### Densities of states near the Fermi level across crystals that contain gold

This table gives densities of states near the Fermi level for 16 crystals that contain gold. Calculations done in VASP at the SCAN level. Note on geometry. Relaxed earlier with PBEsol, a different method. Mean atomic mass here is a formula value, not an output of the runs.

```
crystal       structure  DOS within 0.2 eV of the Fermi level (states/eV per atom)  mean atomic mass (u)
Al5Cu4Au             Cm                                                      0.210                  58.6
V2AuBiO6           Pmm2                                                      0.326                  60.4
NiAu2PdSi4           Pm                                                      0.341                  83.9
Fe3CoAu2           P3m1                                                      0.893                 103.4
BaCaAu2Si2         Pmm2                                                      0.550                 104.6
Au4BN2Cl         P4/mmm                                                      0.174                 107.8
Ni2AuSb         Heusler                                                      0.583                 109.0
InAuO              Cmme                                                      0.074                 109.3
LiAlAuPb          F-43m                                                      0.402                 109.5
MgInAu2Sn         P-6m2                                                      0.333                 130.4
Ni2AuBi         Heusler                                                      0.503                 130.8
NaAu2       cubic Laves                                                      0.223                 139.0
InCdAu2Sn         P-6m2                                                      0.320                 148.0
GaAu2          P6_3/mmc                                                      0.294                 154.6
Au2PdSn         Heusler                                                      0.410                 154.8
InAu2HgSn         P-6m2                                                      0.335                 165.6
```

Fe3CoAu2 has the highest density of states near the Fermi level in the table, 0.893 states/eV per atom. InAuO has the lowest, 0.074 states/eV per atom. No clear link between density of states near the Fermi level and mean atomic mass in this table. V2AuBiO6 and InCdAu2Sn barely differ in density of states near the Fermi level (0.326 states/eV per atom, 0.320 states/eV per atom). In mean atomic mass they are well apart (60.4 u, 148.0 u).